**Results for point defects in crystals that contain cobalt: change in volume per atom and maximum atomic spin moment**

Below are 18 point defects in crystals that contain cobalt with their change in volume per atom and maximum atomic spin moment. All values come from PBEsol calculations run in VASP.

| crystal | crystal structure | defect | change in volume (%) | max. spin moment of an atom (μB) |
|---|---|---|---|---|
| MnCo2Sn | Heusler | 12.5% Ga | −1.6 | 3.17 |
| Fe5Co4Ni | Cmmm | 10% Mn | 0.5 | 3.10 |
| CoNiPd2 | Pmm2 | 25% Fe | 0.5 | 2.98 |
| AlFeCo2 | Heusler | Mn-doped, cell of 32 atoms | 0.0 | 2.86 |
| Fe3Co2Pd | P4/mmm | 16.7% Pt | 2.7 | 2.80 |
| CoNiCu2 | I-4m2 | 20% Fe | 0.5 | 2.76 |
| Fe6CoNi2Pd | P4mm | 8.33% Ga | 0.1 | 2.72 |
| Fe5Co2Ni3 | P4/mmm | 20% Zn | 1.2 | 2.59 |
| ZnFe2Co | P4/mmm | 25% Cr | −0.9 | 2.43 |
| Co3O4 | Fd-3m | Ni-doped, cell of 28 atoms | 0.3 | 2.28 |
| CoCu2Pt3 | P3m1 | 16.7% Ir | −0.7 | 1.83 |
| TiCo2Sn | Heusler | 25% Mo | 0.4 | 1.02 |
| CoSi | P2_13 | 25% Fe | 0.6 | 0.42 |
| Nb3Co3Si2Ge | P-6 | 25% Ga | 0.9 | 0.37 |
| Co3Sn2S2 | R-3m | Bi-doped, cell of 28 atoms | 1.3 | 0.31 |
| Ti2Al3Co | P4mm | 16.7% Zn | −0.6 | 0.29 |
| Zn11Co2 | I-43m | Ni-doped, cell of 26 atoms | −1.2 | 0.27 |
| TiCo3 | Cu3Au type | Mo-doped, cell of 32 atoms | −1.6 | 0.00 |

Crystals that contain palladium (3 of them) average 1.1 % in change in volume per atom, compared with −0.1 % for the remaining entries. The change in volume per atom and the maximum atomic spin moment show no clear relation in this table.